Density of states near the Fermi level and Fermi velocity across crystals of space group P4/mmm

The table below collects the density of states near the Fermi level and Fermi velocity for 7 crystals of space group P4/mmm, computed with RPBE in VASP 6.6.1. One thing to keep in mind is that the structures were relaxed beforehand with a different method, PBEsol. Keep in mind that the mean atomic mass is not an output of the calculations, because the formula fixes it.

| crystal | mean atomic mass (u) | DOS within 0.2 eV of the Fermi level (states/eV per atom) | mean Fermi velocity (×10⁵ m/s) |
|---|---|---|---|
| ZnNi | 62.0 | 0.295 | 7.3 |
| Al2CoRu | 53.5 | 0.548 | 4.0 |
| TiTaRu2 | 107.7 | 0.772 | 3.3 |
| FeNi | 57.3 | 0.600 | 4.7 |
| SrZn2Ag | 81.6 | 0.534 | 5.2 |
| HfFe2W | 118.5 | 0.767 | 3.2 |
| CoCu3 | 62.4 | 0.709 | 3.8 |

As a rough rule in this table, a higher Fermi velocity goes along with a lower density of states near the Fermi level, with some exceptions. Not every pair fits. With 3.3 ×10⁵ m/s, TiTaRu2 has a higher Fermi velocity than HfFe2W (3.2 ×10⁵ m/s), and still its density of states near the Fermi level of 0.772 states/eV per atom is higher than that of HfFe2W, 0.767 states/eV per atom. Nothing in the table has a Fermi velocity above that of ZnNi, 7.3 ×10⁵ m/s, or below that of HfFe2W, 3.2 ×10⁵ m/s.